A comparison of band gaps across crystals that contain tin

The band gaps shown below were computed for 13 crystals that contain tin using LDA in Quantum ESPRESSO 7.5. Before these calculations, the crystal structures had been relaxed with PBEsol. The mean atomic mass is not a result of the calculations but follows directly from the chemical formula.

```
crystal,structure,mean atomic mass (u),band gap (eV)
Au2PdSn,Heusler,155,0.000
CaSn2PbO6,P4/mmm,58,1.473
Ni3Cu3Sn2,Pmm2,76,0.000
Li2SnPbTe4,I-4,106,0.191
Si2GeSnO8,P1,31,3.091
SnPb2O6,C2/m,70,0.000
GeSn5,P3m1,111,0.000
SnO2,P3_221,50,1.642
Si2GeSn3N8,Pm,43,1.229
NaLiMoSnO6,R3,34,2.267
Ca2ZrSnO6,Pmm2,39,2.584
Ba2SnPbO6,P4/mmm,70,0.000
Tl2Cu2SnS4,Ibam,87,0.000
```

Crystals with a larger band gap tend to have a lower mean atomic mass. Among the departures from this tendency is Li2SnPbTe4. Its band gap of 0.191 eV exceeds the 0.000 eV of SnPb2O6, whereas its mean atomic mass (106 u) is higher than the 70 u found for SnPb2O6. The 7 crystals that contain oxygen have a mean band gap of 1.580 eV, compared with 0.237 eV for the rest.